Table of density of states near the Fermi level, formation energy and mean nearest-neighbour distance for crystals that contain copper

The table lists the density of states near the Fermi level, formation energy and mean nearest-neighbour distance of 12 crystals that contain copper. All values were calculated with PBEsol in VASP.

| crystal | structure | DOS within 0.2 eV of the Fermi level (states/eV per atom) | formation energy (eV/atom) | mean nearest-neighbour distance (Å) |
|---|---|---|---|---|
| MnCuP | P-62m | 0.658 | -0.2127 | 2.264 |
| ZrCu2P2 | P-3m1 | 0.143 | -0.7278 | 2.353 |
| Al3Ni2Cu3 | C2/m | 0.341 | -0.2954 | 2.401 |
| CoCu3 | P4/mmm | 0.841 | 0.1804 | 2.452 |
| Al2Ni2Cu3 | R3m | 0.479 | -0.1216 | 2.465 |
| FeCu | WC type | 0.800 | 0.1655 | 2.473 |
| Al3CuAg | P3m1 | 0.289 | -0.0671 | 2.504 |
| Al4CoCuPt2 | Cmmm | 0.414 | -0.6916 | 2.523 |
| Ni4CuAgSn2 | R3m | 0.540 | -0.0212 | 2.535 |
| CuRh | Pmmn | 1.313 | 0.0761 | 2.566 |
| Zr2CuAgSi4 | P-4m2 | 0.396 | -0.5196 | 2.610 |
| CuSbTe2 | R-3m | 0.339 | -0.0227 | 2.841 |

CuRh has the highest density of states near the Fermi level in the table, 1.313 states/eV per atom. The lowest density of states near the Fermi level belongs to ZrCu2P2, at 0.143 states/eV per atom. As a rule here, the density of states near the Fermi level is higher in crystals whose formation energy is higher. Compare Al3CuAg with Al4CoCuPt2. With -0.0671 eV/atom against -0.6916 eV/atom, Al3CuAg has the higher formation energy. Its density of states near the Fermi level, however, is lower, at 0.289 states/eV per atom against 0.414 states/eV per atom. CuSbTe2 and MnCuP also go against the tendency. CuSbTe2 has the higher formation energy (-0.0227 eV/atom against -0.2127 eV/atom), yet its density of states near the Fermi level is lower than that of MnCuP: 0.339 states/eV per atom against 0.658 states/eV per atom.